For 8 crystals of space group P4/mmm that contain aluminium we now have elastic constant C12, longitudinal speed of sound and transverse speed of sound, calculated at the MACE-MPA-0 level in MACE 0.3.16. They are all in the table.

| crystal | C12 (GPa) | longitudinal speed of sound (km/s) | transverse speed of sound (km/s) |
|---|---|---|---|
| HfAlCo2 | 138.43 | 5.343 | 2.849 |
| TiTaAl2 | 73.42 | 5.793 | 3.026 |
| Al2NiCu | 128.63 | 6.061 | 2.946 |
| NbAlRu2 | 173.55 | 6.846 | 3.631 |
| La3TiAl2O9 | 132.20 | 7.367 | 4.154 |
| CaHfAl2O6 | 127.83 | 7.514 | 4.372 |
| CaZrAl2O6 | 117.39 | 8.784 | 5.248 |
| CaTiAl2O6 | 113.99 | 9.186 | 5.335 |

On the whole, crystals with a higher longitudinal speed of sound also have a higher transverse speed of sound, though not every pair follows this. Al2NiCu and TiTaAl2 don't fit this. The longitudinal speed of sound of Al2NiCu is higher (6.061 km/s vs. 5.793 km/s), but its transverse speed of sound of 2.946 km/s is lower than the 3.026 km/s of TiTaAl2. On average, the transverse speed of sound is 4.777 km/s for the 4 crystals that contain oxygen and 3.113 km/s for the others.